Distance to the site's neighbours and change in volume per atom of point defects in crystals that contain tellurium

Calculated distance to the site's neighbours and change in volume per atom are given for 9 point defects in crystals that contain tellurium. The calculations were done with rev-vdW-DF2 in VASP.

```
crystal     crystal structure                      defect  mean distance to neighbours (Å)  change in volume (%)
W4Te2Se3S3               P3m1  Bi-doped, cell of 36 atoms                            2.909                   0.1
BiSbTe2Se                 R3m  Ge-doped, cell of 35 atoms                            2.968                  -1.1
MoTe2                P6_3/mmc                      25% Sb                            2.791                  -3.6
Te                     P3_121                     5.56% I                            3.164                   1.5
W4Te3Se5                 P3m1                       20% P                            2.410                  -1.4
GaInTe2                  P3m1                    5.56% Br                            2.883                  -0.5
ScGe2SbTe5               P3m1                       20% P                            2.714                  -8.9
Ge2Sb2Te5               P-3m1                      25% Ga                            3.014                  -1.1
GaTe                    P-6m2   P-doped, cell of 32 atoms                            2.383                  -3.2
```

Crystals with a larger distance to the site's neighbours mostly have a larger change in volume per atom as well. This is a tendency, not a strict rule. MoTe2 with 25% Sb is an exception. Its distance to the site's neighbours is larger than that of W4Te3Se5 with 20% P (2.791 Å against 2.410 Å). Yet its change in volume per atom, -3.6 %, is smaller than that of W4Te3Se5 with 20% P, -1.4 %. The change in volume per atom ranges from -8.9 % for ScGe2SbTe5 with 20% P to 1.5 % for Te with 5.56% I.